This brief records the bulk modulus and elastic constant C11 calculated for 14 crystals that contain oxygen. All values came from MACE-MPA-0 calculations run in MACE.

\begin{tabular}{lrrr}
\hline
crystal & structure & bulk modulus (GPa) & C11 (GPa) \\
\hline
Zn4SiSnO8 & I-4 & 110.0 & 133.7 \\
InAgO2 & R-3m & 96.5 & 134.9 \\
SrCaO2 & R-3m & 92.4 & 172.9 \\
HfCu2GeO4 & P-3m1 & 130.1 & 174.1 \\
SrNbAsO6 & P312 & 93.1 & 202.3 \\
Zn3GeO4 & P4/mmm & 141.2 & 204.4 \\
BaSrPb2O6 & P4/mmm & 105.7 & 206.6 \\
Ba2TaPbO6 & P4/mmm & 113.6 & 227.9 \\
LaLu2YO6 & P-3m1 & 139.0 & 231.4 \\
TiRuO4 & P-42\_1m & 209.9 & 251.4 \\
Lu2ScAlO6 & P-6m2 & 161.8 & 251.5 \\
Ni2CuTeO6 & R3 & 167.3 & 256.6 \\
LiGaO2 & P4/mmm & 171.2 & 292.7 \\
Y4Hf3SnO14 & R-3m & 180.7 & 309.4 \\
\hline
\end{tabular}

The bulk modulus mostly rose with the elastic constant C11 across the table. An exception appeared between SrNbAsO6 and Zn4SiSnO8. The elastic constant C11 was 202.3 GPa for SrNbAsO6 and 133.7 GPa for Zn4SiSnO8, but the bulk modulus was 93.1 GPa and 110.0 GPa, so the bulk modulus of SrNbAsO6 was lower. Of all entries, Y4Hf3SnO14 gave the highest elastic constant C11 (309.4 GPa) and Zn4SiSnO8 the lowest (133.7 GPa). For SrNbAsO6 the elastic constant C11 was 202.3 GPa and the bulk modulus 93.1 GPa. For Zn3GeO4 the elastic constant C11 was close, at 204.4 GPa, but the bulk modulus was 141.2 GPa.